## Table of elastic constant C33 and band gap for crystals of space group I-4m2

The elastic constant C33 and band gap below were calculated for 7 crystals of space group I-4m2 with PBEsol, using CP2K 2026.2. The mean atomic mass column is derived from the formula, not computed.

| crystal | C33 (GPa) | band gap (eV) | mean atomic mass (u) |
|---|---|---|---|
| Sc2GeTe4 | 121.72 | 0.0 | 96.13 |
| SiGe9 | 107.81 | 0.0 | 68.18 |
| CdHg2S3 | 68.68 | 0.0 | 101.63 |
| WSiO4 | 366.26 | 0.0 | 45.99 |
| GaB2PN2 | 410.87 | 0.8 | 25.06 |
| Al2InAsP2 | 105.97 | 1.5 | 50.94 |
| LuScTa2O8 | 255.03 | 4.0 | 59.15 |

The highest elastic constant C33 belongs to GaB2PN2 at 410.87 GPa, the lowest elastic constant C33 to CdHg2S3 at 68.68 GPa. On the whole, the elastic constant C33 is lower where the mean atomic mass is higher. Sc2GeTe4 and Al2InAsP2 are an exception. With 96.13 u against 50.94 u, Sc2GeTe4 has the higher mean atomic mass, yet its elastic constant C33 of 121.72 GPa is higher than the 105.97 GPa of Al2InAsP2.